Calculated electron affinity, minimum direct gap and surface energy of films that contain sulfur

13 films that contain sulfur are listed below with their electron affinity, minimum direct gap and surface energy. All values were calculated with PBEsol in GPAW.

| crystal | crystal structure | film | electron affinity (eV) | minimum direct gap (eV) | surface energy (J/m²) |
|---|---|---|---|---|---|
| Ag2GeTeS2(010) | Imm2 | 11.9 Å | 4.733 | 0.2 | 0.27 |
| HgS(110) | zinc blende | 16.7 Å | 5.258 | 0.3 | 0.25 |
| Pb2TeS(11-20) | P3m1 | 6.5 Å | 4.186 | 0.5 | 0.46 |
| ZnSiCS(11-20) | R3m | 8.2 Å | 4.109 | 1.0 | 0.99 |
| SrSnS3(010) | Pnma | 7.7 Å | 4.422 | 1.1 | 0.58 |
| KBiS2(11-20) | R-3m | 10.2 Å | 3.209 | 1.2 | 0.50 |
| InCuSeS(010) | Cc | 4.0 Å | 4.015 | 1.4 | 0.38 |
| CsLiS(11-20) | P6_3/mmc | 6.4 Å | 1.826 | 1.9 | 0.37 |
| Na4ZnCdS4(001) | I222 | 21.8 Å | 2.739 | 2.1 | 0.32 |
| SiS2(110) | I-42d | 7.6 Å | 4.434 | 2.3 | 0.70 |
| Zn4SeS3(11-20) | P3m1 | 7.7 Å | 3.596 | 2.5 | 0.45 |
| Zn3TeSeS(11-20) | P3m1 | 4.0 Å | 3.173 | 2.6 | 0.28 |
| MgS(11-20) | wurtzite | 6.0 Å | 2.988 | 3.2 | 0.63 |

A larger electron affinity mostly goes with a smaller minimum direct gap in this table. Compare SiS2(110) and KBiS2(11-20): electron affinity 4.434 eV against 3.209 eV, minimum direct gap 2.3 eV against 1.2 eV. Despite the larger electron affinity, SiS2(110) has the larger minimum direct gap. Although KBiS2(11-20) and Zn3TeSeS(11-20) are close in electron affinity (3.209 eV and 3.173 eV), the minimum direct gap of KBiS2(11-20) is 1.2 eV and that of Zn3TeSeS(11-20) is 2.6 eV. Range of the minimum direct gap: from 0.2 eV for Ag2GeTeS2(010) to 3.2 eV for MgS(11-20).